The table below gives the mean nearest-neighbour distance and formation energy of 9 crystals of space group P-6m2 that contain phosphorus, calculated with PBE+D3(BJ) in VASP. Mean atomic masses are included for reference. They are fixed by the composition and do not come from the calculations. Calculations of this sort leave open whether each of these crystals can be made. Some have so far existed only on paper.

| crystal | mean nearest-neighbour distance (Å) | formation energy (eV/atom) | mean atomic mass (u) |
|---|---|---|---|
| AlPN2 | 1.81 | -0.01 | 21.5 |
| AlB3P4 | 1.98 | 0.46 | 22.9 |
| ScAu2AsP2 | 2.41 | -0.14 | 96.0 |
| TaWP2Cl2 | 2.55 | -0.04 | 82.9 |
| VWP2Cl2 | 2.48 | -0.05 | 61.3 |
| WPBr | 2.55 | 0.12 | 98.2 |
| NbWP2Cl2 | 2.55 | -0.06 | 68.3 |
| NbSbP2I2 | 2.75 | 0.12 | 88.4 |
| ScAl2AsP2 | 2.43 | -0.33 | 39.3 |

There is no evident trend linking the mean nearest-neighbour distance to the formation energy across these entries. In the series VWP2Cl2 -0.05 eV/atom, NbWP2Cl2 -0.06 eV/atom, TaWP2Cl2 -0.04 eV/atom, where one element is swapped for the next one down its group, the formation energy shows no steady trend. In terms of formation energy, AlB3P4 (0.46 eV/atom) and ScAl2AsP2 (-0.33 eV/atom) mark the two ends of the range.